## Calculated minimum direct gap and volume per atom for crystals that contain tellurium

Here we look at 11 crystals that contain tellurium. For each one the table gives minimum direct gap and volume per atom, calculated with rev-vdW-DF2 using CP2K.

| crystal | structure | minimum direct gap (eV) | volume per atom (Å³) |
|---|---|---|---|
| LiTeH | Pmc2_1 | 1.888 | 22.8 |
| MoTe2 | P6_3/mmc | 0.957 | 26.5 |
| Cd2TeSe | P-4m2 | 0.276 | 32.8 |
| Pb5Te4Se | I4/mmm | 0.460 | 35.0 |
| Y2Ge2Te5 | P-3m1 | 0.984 | 31.7 |
| KCuTe | P6_3/mmc | 0.466 | 28.9 |
| InSbTe2Se | Cm | 0.460 | 31.6 |
| PbBi4Te7 | P-3m1 | 0.216 | 35.8 |
| Zn2TeSe | P-4m2 | 0.695 | 26.4 |
| HgTe | P3_221 | 0.571 | 32.1 |
| GeBi3SbTe7 | P3m1 | 0.363 | 34.0 |

Sorting the rows by minimum direct gap reveals a pattern. Crystals whose minimum direct gap is larger tend to have a volume per atom that is smaller, though not in every case. Pb5Te4Se and Cd2TeSe go against this tendency. Pb5Te4Se has the larger minimum direct gap of the two (0.460 eV and 0.276 eV), but its volume per atom of 35.0 Å³ is larger than that of Cd2TeSe, which is 32.8 Å³.

Another exception is Y2Ge2Te5 compared with KCuTe. Y2Ge2Te5 has the larger minimum direct gap, 0.984 eV against 0.466 eV. Yet its volume per atom is larger, 31.7 Å³ compared with 28.9 Å³. Of all the crystals here, PbBi4Te7 has the largest volume per atom, with 35.8 Å³. The smallest volume per atom is found for LiTeH, with 22.8 Å³.